For 9 crystals that contain germanium, volume per atom, density and Fermi velocity were calculated with r2SCAN, using GPAW. The results are tabulated below. Mean atomic mass is not a calculated result. It follows from the formula.

```
crystal                mean atomic mass (u)  volume per atom (Å³)  density (g/cm³)  mean Fermi velocity (×10⁵ m/s)
LiCu2Ge (Heusler)                     51.67                  12.5            6.866                          11.046
MgCu2Ge (Heusler)                     56.01                  14.1            6.607                           7.498
Cu3Ge (Cu3Au type)                    65.82                  12.4            8.794                          10.358
Cu2Ge (antifluorite)                  66.57                  14.9            7.410                          10.775
InCuGe (half-Heusler)                 83.67                  19.8            7.020                           9.225
ZnCd2Ge (F-43m)                       90.71                  19.8            7.614                          10.472
GeSn (Fmmm)                           95.67                  23.3            6.828                           9.641
GeSnPbC (Pmm2)                       102.64                  23.3            7.317                           6.861
PtGe (zinc blende)                   133.86                  21.5           10.337                           9.832
```

The 5 crystals that contain copper have a mean volume per atom of 14.7 Å³. The others average 22.0 Å³. Mean atomic mass and volume per atom tend to rise together: where mean atomic mass is higher, volume per atom is usually larger. PtGe and GeSn go against this tendency. PtGe has the higher mean atomic mass (133.86 u against 95.67 u), yet its volume per atom is smaller: 21.5 Å³ against 23.3 Å³.